For 10 crystals with the half-Heusler structure that contain bismuth, volume per atom and band gap were calculated with PBEsol in CP2K, and the table gives the results.

\begin{tabular}{lrr}
\hline
crystal & volume per atom (Å³) & band gap (eV) \\
\hline
CaAuBi & 27.35 & 0.00 \\
MgPdBi & 23.06 & 0.00 \\
LiMgBi & 23.70 & 0.00 \\
MgNiBi & 20.49 & 0.00 \\
YPtBi & 25.04 & 0.00 \\
MgCuBi & 21.97 & 0.00 \\
ScNiBi & 20.01 & 0.20 \\
TaFeBi & 18.47 & 0.91 \\
ZrCoBi & 19.86 & 0.99 \\
TiCoBi & 18.03 & 1.00 \\
\hline
\end{tabular}

Broadly, volume per atom falls as band gap rises. The tendency fails for ZrCoBi and TaFeBi: band gap 0.99 eV against 0.91 eV, volume per atom 19.86 Å³ against 18.47 Å³. The crystal with the larger band gap, ZrCoBi, has the larger volume per atom. Volume per atom ranges from 18.03 Å³ for TiCoBi to 27.35 Å³ for CaAuBi.

PBEsol usually gives band gaps below the measured values.